We calculated the distance to the site's neighbours and density of states near the Fermi level of 9 point defects in crystals that contain palladium with r2SCAN, using VASP 6.6.1, and collect the results in the table below.

| crystal | crystal structure | defect | mean distance to neighbours (Å) | DOS within 0.4 eV of the Fermi level (states/eV per atom) |
|---|---|---|---|---|
| Pd | fcc | 3.7% Ta | 2.735 | 1.4 |
| PdTe2 | CdI2 type | 16.7% I | 2.840 | 0.5 |
| Zr2TiPdSi4 | Pm | 6.25% Ga | 2.749 | 0.5 |
| PdPb2 | I4/mcm | 12.5% Pt | 2.977 | 0.4 |
| CaPd2 | cubic Laves | 12.5% Na | 3.197 | 0.4 |
| Au2PdSn3 | R-3c | 16.7% Ga | 2.696 | 0.3 |
| CdPd5Se | P4/mmm | 10% Pt | 2.810 | 0.3 |
| PdAs2 | Pa-3 | Cu-doped, cell of 24 atoms | 2.488 | 0.3 |
| BaPd2 | cubic Laves | Pt-doped, cell of 24 atoms | 2.822 | 0.2 |

The largest distance to the site's neighbours in the table belongs to CaPd2 with 12.5% Na (3.197 Å) and the smallest distance to the site's neighbours to Cu-doped PdAs2 (2.488 Å). Across the crystals listed, the distance to the site's neighbours gives no reliable indication of the density of states near the Fermi level. Pd with 3.7% Ta and Zr2TiPdSi4 with 6.25% Ga have nearly the same distance to the site's neighbours (2.735 Å and 2.749 Å) but clearly different values of the density of states near the Fermi level (1.4 states/eV per atom and 0.5 states/eV per atom).